**Computed maximum shift of a host atom and outward shift of the neighbours for titanium vacancies**

Calculated values of maximum shift of a host atom and outward shift of the neighbours for 9 titanium vacancies are given below. All runs used GFN1-xTB in tblite.

| crystal | crystal structure | defect | max. shift of a host atom (Å) | mean outward shift of neighbours (Å) |
|---|---|---|---|---|
| Ti3CN2 | C2/m | Ti vacancy (site 3 of 4), cell of 35 atoms | 0.1 | 0.078 |
| Ti4CN3 | Cmmm | Ti vacancy (next to 1 C and 5 N), cell of 31 atoms | 0.1 | 0.110 |
| Ti2CN | P4/mmm | Ti vacancy (next to 2 C and 4 N), cell of 31 atoms | 0.1 | 0.101 |
| Ti3SeS5 | – | Ti vacancy (next to 5 S and 1 Se), sheet, cell of 26 atoms | 1.6 | 0.324 |
| Ti8CN3 | P-4m2 | Ti vacancy (site 3 of 4), cell of 23 atoms | 0.1 | 0.026 |
| Ti8C5 | R-3m | Ti vacancy (3-fold site), cell of 25 atoms | 0.1 | 0.085 |
| TiN | I4/mmm | Ti vacancy, +3.6% biaxial strain in the (001) plane, cell of 31 atoms | 0.2 | 0.112 |
| TiSi3C4 | Pmm2 | Ti vacancy, cell of 31 atoms | 0.8 | −0.202 |
| ZrTi7N4 | Amm2 | Ti vacancy (site 2 of 4), cell of 23 atoms | 0.4 | 0.049 |

At the top of the range for outward shift of the neighbours stood the Ti vacancy in Ti3SeS5 with 0.324 Å, and at the bottom stood the Ti vacancy in TiSi3C4 with −0.202 Å. No clear tendency linked the outward shift of the neighbours to the maximum shift of a host atom among these crystals. The mean outward shift of the neighbours was 0.033 Å among the 6 crystals that contain carbon and 0.162 Å among the rest.